# Crystals that contain carbon: calculated mean nearest-neighbour distance, density and minimum direct gap

For 15 crystals that contain carbon, we calculated the mean nearest-neighbour distance, density and minimum direct gap with optB88-vdW, using SIESTA 5.4.2, and the results are collected in the table below. No calculation is needed for the mean atomic mass, which follows from the formula of each crystal.

| crystal | structure | mean nearest-neighbour distance (Å) | density (g/cm³) | mean atomic mass (u) | minimum direct gap (eV) |
|---|---|---|---|---|---|
| MgCO3 | R-3c | 1.4691 | 2.953 | 16.9 | 5.456 |
| HfC | zinc blende | 2.1834 | 9.870 | 95.3 | 0.311 |
| CdCO3 | R-3c | 1.5132 | 4.863 | 34.5 | 3.679 |
| SnCO4 | C2 | 1.6756 | 4.934 | 32.5 | 1.607 |
| GeSiC2 | P-6m2 | 1.8470 | 3.318 | 31.2 | 1.481 |
| GeC3O8 | C2 | 1.4261 | 3.657 | 19.7 | 3.573 |
| SiPbC2 | R3m | 1.9997 | 7.310 | 64.8 | 0.710 |
| Si3PbC4 | P3m1 | 1.9373 | 5.583 | 42.4 | 1.150 |
| HfHgCO | P3m1 | 2.0580 | 9.804 | 101.8 | 1.934 |
| MgCN2 | R-3m | 1.4932 | 2.401 | 16.1 | 4.647 |
| BaC2 | C2/m | 1.8473 | 3.845 | 53.8 | 2.196 |
| ZrC | zinc blende | 2.2078 | 5.173 | 51.6 | 0.607 |
| Si2CO6 | C2 | 1.5053 | 2.984 | 18.2 | 6.301 |
| ZrHgCO | P3m1 | 2.0670 | 7.573 | 80.0 | 2.011 |
| SnC | wurtzite | 2.2228 | 6.396 | 65.4 | 0.644 |

There is a broad tendency for the mean nearest-neighbour distance to be larger in crystals whose mean atomic mass is higher. Compare HfHgCO with ZrC. The mean atomic mass is higher for HfHgCO (101.8 u against 51.6 u), but the mean nearest-neighbour distance of HfHgCO is smaller (2.0580 Å against 2.2078 Å).

The comparison of HfC with SnC departs from the tendency as well, since HfC has the higher mean atomic mass, 95.3 u compared with 65.4 u, while its mean nearest-neighbour distance is smaller, at 2.1834 Å against 2.2228 Å. Among these crystals, SnC has the largest mean nearest-neighbour distance at 2.2228 Å, while GeC3O8 has the smallest at 1.4261 Å.